**Table of minimum direct gaps for crystals of three elements**

The table below lists the minimum direct gaps of 10 crystals of three elements, calculated with PBEsol+D3 in GPAW. Before the calculations, each structure was relaxed using r2SCAN. The mean atomic mass column is derived from the formula of each crystal, not calculated.

```
crystal          mean atomic mass (u)  minimum direct gap (eV)
MgSiO3 (R-3)                     20.1                      6.2
CaLiN (Pnma)                     20.3                      1.4
CaZn2O3 (I-4m2)                  36.5                      1.5
InAlN2 (I-42d)                   42.5                      1.4
MgZn5Se6 (Pmm2)                  68.8                      1.3
AgSbS2 (C2/c)                    73.4                      1.4
NaInSe2 (R-3m)                   73.9                      1.2
Cd5SeS4 (Imm2)                   76.9                      0.8
Cd3Se2S (R3)                     87.9                      0.6
Cd2TeSe (P-4m2)                 107.8                      0.3
```

Reading down the minimum direct gap column, the largest value is that of MgSiO3, 6.2 eV, and the smallest value is that of Cd2TeSe, 0.3 eV. In general, the larger the minimum direct gap, the lower the mean atomic mass, although the trend is not strict. An exception: CaZn2O3 has a larger minimum direct gap than CaLiN (1.5 eV and 1.4 eV), but the mean atomic mass of CaZn2O3, 36.5 u, is higher than that of CaLiN, 20.3 u. The mean minimum direct gap is 0.8 eV over the 5 crystals that contain selenium and 2.4 eV over the rest.